Calculated values of minimum direct gaps are reported here for 18 crystals that contain aluminium. They were obtained with ABINIT 10.8.3 at the AM05 level. Prior to these calculations, the geometries were optimised with r2SCAN. Unlike the other columns, the mean atomic mass is obtained from the formula alone and not from the calculations.

```
crystal	mean atomic mass (u)	minimum direct gap (eV)
AlPO4 (P6_422)	20	5.785
AlBN2 (Pmc2_1)	16	4.614
LuAlO3 (Imma)	50	4.510
Lu2NbAlO7 (Cm)	53	4.149
Sc3Al2GaN6 (Cm)	29	2.741
AlAgO2 (P6_3/mmc)	42	2.520
Al3InN4 (Cm)	31	2.266
Al3AsP2 (I-4m2)	36	1.804
Sr2TaAlO6 (P4/mmm)	48	1.685
AlGaAsP (R3m)	51	1.207
AlInAsP (R3m)	62	1.167
Al2Ga3InP6 (P3m1)	47	1.013
Al2Ga3As5 (I-4m2)	64	0.958
Al2In3As3P2 (R3m)	69	0.577
AlIn5As2P4 (P3m1)	73	0.441
Al2Ga3InAs6 (P3m1)	69	0.318
Al5InSb4As2 (P3m1)	74	0.307
YSc2AlN4 (Pmmm)	33	0.281
```

Across the table, the minimum direct gap is largest for AlPO4 (5.785 eV) and smallest for YSc2AlN4 (0.281 eV). As a rule, though not in every case, the minimum direct gap is smaller for crystals whose mean atomic mass is higher.

Lu2NbAlO7 and YSc2AlN4 provide a counterexample. The mean atomic mass of Lu2NbAlO7 is higher (53 u against 33 u), but the minimum direct gap of Lu2NbAlO7 is larger (4.149 eV against 0.281 eV). Of the crystals listed, 5 contain oxygen. Their minimum direct gap averages 3.730 eV, whereas the remaining crystals average 1.361 eV.